This table gathers calculated mean nearest-neighbour distance and elastic constant C12 for 11 crystals that contain lanthanum. The calculations were done in MACE with MACE-MPA-0. The mean atomic mass in the table is not a result of the calculations. It follows directly from the formula.

```
crystal    structure  mean nearest-neighbour distance (Å)  C12 (GPa)  mean atomic mass (u)
LaTlSeS          R3m                               3.0259      21.98                113.58
LaFePtGe2      I-4m2                               2.6350      31.61                107.02
LaBiO3         P-3m1                               2.4102     129.61                 79.18
LaSc2N3        P-3m1                               2.3540      88.26                 45.14
NaLaPb2O6     P4/mmm                               2.2917      61.29                 67.23
NaLaTa2O6      Fm-3m                               2.1780     112.53                 61.98
LaRuBi2O6         R3                               2.1650     100.42                 75.39
La2MgHfO6         R3                               2.1413     111.01                 57.66
KLaRu2O6      P4/mmm                               2.1412     131.43                 47.61
LaAl3O6         P3m1                               1.9243     132.37                 31.59
LaCo2BO6         R32                               1.7922     184.74                 36.36
```

As a rule of thumb for this table, the elastic constant C12 is lower in crystals whose mean nearest-neighbour distance is larger. Not every pair fits. LaBiO3 has a mean nearest-neighbour distance of 2.4102 Å and LaRuBi2O6 one of 2.1650 Å, so the mean nearest-neighbour distance of LaBiO3 is larger, but the elastic constant C12 of LaBiO3 is higher: 129.61 GPa, compared with 100.42 GPa for LaRuBi2O6. The mean elastic constant C12 is 120.43 GPa for the 8 crystals that contain oxygen and 47.28 GPa for those that do not.